### Calculated maximum zone-centre phonon frequency without LO shift and longitudinal speed of sound for a set of crystals that contain indium

The table below gives the maximum zone-centre phonon frequency without LO shift and longitudinal speed of sound of 18 crystals that contain indium, all calculated with PET-OMat-S in UPET.

```
crystal     structure  max. phonon at Γ, no LO shift (cm⁻¹)  longitudinal speed of sound (km/s)
ScInN2           Cmmm                                   557                               7.053
GaInN2           P3m1                                   621                               6.137
AlInP2            R3m                                   409                               5.716
Li2InBS4          I-4                                   604                               5.045
GaIn3P4         P-43m                                   316                               4.898
In5AsP3N         Imm2                                   385                               4.551
Al3InCu2         Fmm2                                   273                               4.487
In3AsP2          Imm2                                   309                               4.387
In2AsP          P-4m2                                   281                               4.274
Ga3InAs2N2       P3m1                                   560                               4.262
Ga2InSbN2       I-4m2                                   461                               4.159
InS         rock salt                                   113                               3.804
In4CoCu7        P-3m1                                   190                               3.793
In4Sb2AsP          Pm                                   280                               3.775
InCu4Bi         F-43m                                   226                               3.459
In2AuPd2         P3m1                                   189                               3.392
In2AgAuPd2      P-6m2                                   178                               3.255
In3Au7             C2                                   145                               2.609
```

As a tendency, a higher maximum zone-centre phonon frequency without LO shift goes with a higher longitudinal speed of sound. Ga3InAs2N2 and GaIn3P4 go against this. The maximum zone-centre phonon frequency without LO shift of Ga3InAs2N2 is higher (560 cm⁻¹ against 316 cm⁻¹), but its longitudinal speed of sound is lower (4.262 km/s against 4.898 km/s). For the 3 crystals that contain gold, the longitudinal speed of sound averages 3.085 km/s. The remaining crystals average 4.653 km/s. The longitudinal speed of sound is highest for ScInN2 (7.053 km/s) and lowest for In3Au7 (2.609 km/s). For ScInN2 and Ga3InAs2N2, the maximum zone-centre phonon frequency without LO shift hardly differs (557 cm⁻¹, 560 cm⁻¹), while the longitudinal speed of sound does (7.053 km/s, 4.262 km/s).